### Crystals of space group R-3m that contain chlorine: calculated density and volume per atom

The following table summarises calculated density and volume per atom for 7 crystals of space group R-3m that contain chlorine, obtained with SevenNet-l3i5+D3(BJ) in SevenNet. The column for the mean atomic mass requires no calculation, as its values are determined by the chemical formula alone.

```
crystal	mean atomic mass (u)	density (g/cm³)	volume per atom (Å³)
Li3AgCl4	33.81	3.2	17.28
ZrNCl	46.89	4.5	17.38
K2BrCl	48.39	2.4	32.95
CsK3Cl4	49.00	2.4	33.28
CdCl2	61.10	4.1	24.86
Ba2PCl	85.27	4.1	34.57
Cd2I3Cl	106.83	5.3	33.60
```

The two ends of the range in volume per atom are marked by Ba2PCl, with 34.57 Å³, and by Li3AgCl4, with 17.28 Å³. In these crystals, a larger volume per atom generally goes along with a higher mean atomic mass. Comparing K2BrCl with CdCl2 shows a departure from the tendency: K2BrCl has the larger volume per atom (32.95 Å³ versus 24.86 Å³) but the lower mean atomic mass (48.39 u versus 61.10 u). Although the volume per atom of CsK3Cl4 (33.28 Å³) is close to that of Cd2I3Cl (33.60 Å³), the mean atomic mass is 49.00 u for the one and 106.83 u for the other.